# Calculated minimum direct gap and volume per atom of crystals that contain tin

Values of minimum direct gap and volume per atom are given for 16 crystals that contain tin. They were obtained from r2SCAN calculations run in GPAW 26.7.0.

| crystal | minimum direct gap (eV) | volume per atom (Å³) |
|---|---|---|
| Si3SnO8 (Cmmm) | 4.42 | 8.841 |
| NaLaHfSnO6 (I-4) | 4.85 | 13.073 |
| Hf2Sn2TeS7 (Cm) | 0.24 | 24.753 |
| CdSnP2 (I-42d) | 0.79 | 25.429 |
| SnO2 (C222_1) | 2.95 | 22.556 |
| Si2GeSnO8 (Immm) | 3.35 | 9.234 |
| ZnAg2SnS4 (I-42m) | 0.68 | 22.894 |
| K2SnF6 (P-3m1) | 6.52 | 15.116 |
| Hf4GeSn3 (P-43m) | 0.17 | 32.888 |
| MgSn2O3 (P3m1) | 1.76 | 18.709 |
| Li2CdSnS4 (I-42m) | 2.38 | 22.731 |
| SiGe4Sn (P2_1) | 0.25 | 24.048 |
| HfPtSn2Se8 (C2/m) | 0.49 | 26.021 |
| Si11Sn (Pmm2) | 0.51 | 21.229 |
| NaSnN (P6_3mc) | 1.77 | 17.384 |
| Na2SrSnS4 (I-42m) | 3.15 | 25.462 |

No crystal in the table exceeds Hf4GeSn3 in volume per atom (32.888 Å³), and none falls below Si3SnO8 (8.841 Å³). Crystals with a larger minimum direct gap tend to have a smaller volume per atom. A deviation: Na2SrSnS4 has minimum direct gap 3.15 eV and volume per atom 25.462 Å³, while Si11Sn has minimum direct gap 0.51 eV and volume per atom 21.229 Å³. Although the minimum direct gap of Na2SrSnS4 is larger, its volume per atom is larger. Within the table, the 5 crystals that contain oxygen show a mean volume per atom of 14.483 Å³, compared with 23.450 Å³ for those that do not. Such calculations leave open whether all of these crystals can be made. A part of them exists only on paper.